# Density of states near the Fermi level, density and mean nearest-neighbour distance across crystals of space group R3m

The table below lists density of states near the Fermi level, density and mean nearest-neighbour distance for 18 crystals of space group R3m. All values were calculated with r2SCAN in the unnamed plane-wave code.

```
crystal     DOS within 0.2 eV of the Fermi level (states/eV per atom)  density (g/cm³)  mean nearest-neighbour distance (Å)
InAu2Sn2Pb                                                       0.35             10.3                               2.8698
AgInTe2                                                          0.13              5.8                               2.7740
CaSiGe                                                           0.16              3.4                               2.6794
HfAgS2                                                           0.37              7.6                               2.6178
Al3Cu3Ag                                                         0.29              6.3                               2.6146
GaCuTe2                                                          0.15              5.9                               2.5661
Al4Sb2PN                                                         0.09              3.7                               2.3014
ZrMoSiC                                                          0.30              6.5                               2.3008
TiWSiC                                                           0.69              8.7                               2.2417
TaNb3C3                                                          0.28              9.5                               2.1967
Zr2W2C3                                                          0.42             11.0                               2.1946
HfMoC                                                            0.60             11.2                               2.1633
NbWC                                                             0.55             12.1                               2.1389
InCuO2                                                           0.35              6.4                               2.0519
TaVC2                                                            0.50              8.4                               1.9858
TaSiC2                                                           0.36              7.9                               1.9601
MoSiC2                                                           0.36              5.3                               1.9288
BSbN2                                                            0.22              6.3                               1.7291
```

Crystals with a higher density mostly have a higher density of states near the Fermi level as well. It is a tendency, not a strict rule. Compare TaNb3C3 with MoSiC2. TaNb3C3 has the higher density of the two, 9.5 g/cm³ against 5.3 g/cm³. Its density of states near the Fermi level is still lower, 0.28 states/eV per atom against 0.36 states/eV per atom. Another exception is InAu2Sn2Pb compared with HfAgS2. InAu2Sn2Pb has the higher density, at 10.3 g/cm³ against 7.6 g/cm³. Its density of states near the Fermi level is nonetheless lower, at 0.35 states/eV per atom against 0.37 states/eV per atom for HfAgS2.